Crystals that contain tin: computed degree of spin polarisation near the Fermi level, net spin moment per atom and density of states near the Fermi level

The calculations covered 18 crystals that contain tin. They were done in GPAW 26.7.0 with WC. The table records the degree of spin polarisation near the Fermi level, net spin moment per atom and density of states near the Fermi level for each. We did not relax the structures here. That had been done earlier with PBEsol.

\begin{tabular}{lrrrr}
\hline
crystal & structure & degree of spin polarisation (\%) & net moment per atom (μB) & DOS within 0.2 eV of the Fermi level (states/eV per atom) \\
\hline
HfRuSn2O6 & P4/mmm & 7.9 & 0.086 & 0.40 \\
V3Mn3Sn2 & P-6m2 & 14.9 & 0.430 & 0.90 \\
HfCo2Sn & Heusler & 20.4 & 0.497 & 0.36 \\
FeOs2Sn & Heusler & 24.2 & 0.948 & 0.89 \\
V3Mn3Sn2 & Amm2 & 25.0 & 0.352 & 0.87 \\
MnCu2SnS4 & I-42m & 26.9 & 0.592 & 0.16 \\
Fe3Sn & Fm-3m & 31.6 & 1.511 & 0.85 \\
Mn6InSnC2 & P4/mmm & 40.6 & 0.719 & 0.77 \\
Mn6GaSnC2 & P4/mmm & 42.0 & 0.677 & 0.76 \\
CoCu2SnS4 & I-42m & 46.6 & 0.310 & 0.47 \\
FeCu2SnS4 & I-42m & 47.9 & 0.460 & 0.39 \\
VNi2Sn & Heusler & 51.1 & 0.157 & 1.18 \\
VCo2Sn & Heusler & 59.2 & 0.740 & 1.10 \\
Co3Au3Sn2 & Amm2 & 62.6 & 0.519 & 1.17 \\
FeRu2Sn & Heusler & 63.6 & 1.014 & 0.64 \\
VFe2Sn & Heusler & 76.8 & 0.222 & 1.06 \\
VMn2Sn & Heusler & 81.9 & 0.238 & 0.63 \\
Ba2RuSnO6 & Fm-3m & 90.3 & 0.210 & 0.45 \\
\hline
\end{tabular}

The highest density of states near the Fermi level belonged to VNi2Sn. It came to 1.18 states/eV per atom. The lowest belonged to MnCu2SnS4, at 0.16 states/eV per atom. No clear pattern connected density of states near the Fermi level with degree of spin polarisation near the Fermi level among these crystals.